## Crystals of three elements: density, band gap and volume per atom

Using VASP, the density, band gap and volume per atom were calculated at the LAK level for 13 crystals of three elements, and the values are summarised in the following table.

| crystal | density (g/cm³) | band gap (eV) | volume per atom (Å³) |
|---|---|---|---|
| NbCo2Mo (Cmmm) | 9.20 | 0.00 | 13.836 |
| W2SiGe (Cmmm) | 12.87 | 0.00 | 15.107 |
| BaSrCd2 (Heusler) | 4.84 | 0.00 | 38.544 |
| Li2ZnGe (F-43m) | 4.36 | 0.30 | 14.477 |
| LiInSi (half-Heusler) | 3.98 | 0.83 | 20.851 |
| TaCuN2 (R-3m) | 8.84 | 1.04 | 12.804 |
| Ba3SeO2 (P-3m1) | 5.46 | 2.01 | 26.496 |
| Hf3GeO8 (Cmmm) | 9.71 | 2.02 | 10.486 |
| TiSiO4 (P-42_1m) | 4.20 | 2.12 | 9.217 |
| AlInP2 (P-4m2) | 3.60 | 2.31 | 23.505 |
| Al4As3P (Cm) | 3.31 | 2.36 | 22.820 |
| LiAlO2 (I4_1/amd) | 3.51 | 7.42 | 7.798 |
| LiAlO2 (R-3m) | 3.40 | 7.81 | 8.057 |

A higher density is, on the whole, accompanied by a smaller band gap. The comparison of Hf3GeO8 with BaSrCd2 runs counter to this trend. Although Hf3GeO8 has the higher density of the two (9.71 g/cm³ against 4.84 g/cm³), its band gap is larger (2.02 eV against 0.00 eV). TaCuN2 and Li2ZnGe likewise run against the trend, since TaCuN2 has the higher density (8.84 g/cm³ against 4.36 g/cm³) but a larger band gap (1.04 eV against 0.30 eV). Separating the table into the 4 crystals that contain aluminium and the others gives mean band gaps of 4.97 eV and 0.92 eV respectively.